Crystals that contain tin: volume per atom and density

This table holds calculated volume per atom and density for 11 crystals that contain tin. The calculations used GFN1-xTB as implemented in tblite 0.8.0. Mean atomic mass is taken from the formula, not from the calculations.

```
crystal      structure  volume per atom (Å³)  density (g/cm³)  mean atomic mass (u)
SiGe2Sn3            Cm                  27.9             5.26                 88.25
SiGeSn2            R3m                  27.9             5.03                 84.53
Si3Ge8Sn2Pb         Cm                  25.7             5.13                 79.28
Si3GeSn4            Pm                  27.1             4.85                 78.97
SiGe10Sn4C          Pm                  23.3             5.53                 77.58
Ge11Sn              Cm                  24.9             5.09                 76.47
Si5Ge5Sn2           Cm                  24.3             4.21                 61.75
Si3Ge4Sn            Pm                  24.2             4.23                 61.69
Si2Sn             Imm2                  25.0             3.87                 58.29
Si6SnC              Cm                  19.5             3.19                 37.40
Si4SnC3           P3m1                  13.9             4.00                 33.39
```

Mean volume per atom: 18.9 Å³ for the 3 crystals that contain carbon, 25.9 Å³ for the rest. A larger volume per atom mostly goes with a higher mean atomic mass in this table. Si2Sn runs against this: its volume per atom is larger than that of SiGe10Sn4C (25.0 Å³ against 23.3 Å³), yet its mean atomic mass is lower (58.29 u against 77.58 u).